# Calculated net spin moment per atom and density of states near the Fermi level of single layers

The table lists the net spin moment per atom and density of states near the Fermi level of 9 single layers. All values were calculated with LDA in SIESTA. The crystal structures had been relaxed with rev-vdW-DF2 before these calculations.

| crystal | net moment per atom (μB) | DOS within 0.2 eV of the Fermi level (states/eV per atom) |
|---|---|---|
| TaCrTe4 | 0.45 | 0.321 |
| MnGa2S4 | 0.57 | 0.354 |
| MnGe2Te4 | 0.42 | 0.459 |
| Mn2TeSe | 0.70 | 0.597 |
| CrTe2 | 0.81 | 0.655 |
| Fe2NiSe3 | 0.01 | 0.656 |
| TiCl3 | 0.25 | 0.674 |
| CoSnCl6 | 0.38 | 0.824 |
| VS2 | 0.00 | 0.982 |

The net spin moment per atom is largest for CrTe2, with 0.81 μB. It is smallest for VS2, with 0.00 μB. As a tendency, the density of states near the Fermi level is lower in crystals whose net spin moment per atom is larger. This does not hold for every pair. Compare CrTe2 with TaCrTe4. The net spin moment per atom is larger for CrTe2 (0.81 μB) than for TaCrTe4 (0.45 μB). Still, the density of states near the Fermi level of CrTe2 is higher, at 0.655 states/eV per atom against 0.321 states/eV per atom. If only the 4 crystals that contain tellurium are counted, the mean net spin moment per atom is 0.59 μB. The other crystals give a mean of 0.24 μB.